Calculations with MACE-MPA-0, carried out in MACE, provide the change in volume per atom and distance to the site's neighbours of the 15 point defects in crystals that contain gallium listed below.

```
crystal	crystal structure	defect	change in volume (%)	mean distance to neighbours (Å)
Ti2GaPt2Sb	I-42d	V-doped, cell of 24 atoms	-0.403	2.88
GaCuTe2	I-42d	Cd-doped, +1.6% biaxial strain in the (001) plane, cell of 32 atoms	1.631	2.83
NbGa3	I4/mmm	6.25% Mo	-0.211	2.82
Ga2HgSe4	I-4	12.5% Bi	5.116	2.76
Al2Ga2SbAs3	Fmm2	Cd-doped, cell of 32 atoms	1.599	2.67
Al2GaP3	P3m1	Hg-doped, cell of 24 atoms	2.002	2.54
GaAlP2	P3m1	In-doped, cell of 36 atoms	1.341	2.53
Ga4In2As5P	Pm	Ge-doped, cell of 24 atoms	-1.377	2.52
Ga4Ag4TeSeS6	P1	12.5% Mg	1.129	2.49
Al2GaInSe6	Cm	25% Ge	0.754	2.48
GaBP2	R3m	S-doped, +1.6% biaxial strain in the (0001) plane, cell of 28 atoms	-0.261	2.44
AlGa3In2P6	Cm	8.33% Si	0.886	2.43
GaInN2	P3m1	Hg-doped, cell of 36 atoms	3.216	2.33
InGaZnO4	R3m	Li-doped, cell of 28 atoms	-0.456	2.05
GaN	wurtzite	5.56% Zn	0.415	2.04
```

At 2.88 Å, the distance to the site's neighbours of V-doped Ti2GaPt2Sb is the largest in this set. That of GaN with 5.56% Zn, at 2.04 Å, is the smallest. Within this set of crystals, the distance to the site's neighbours shows no evident dependence on the change in volume per atom. A mean distance to the site's neighbours of 2.36 Å is obtained for the 5 crystals that contain indium, against 2.60 Å for all others.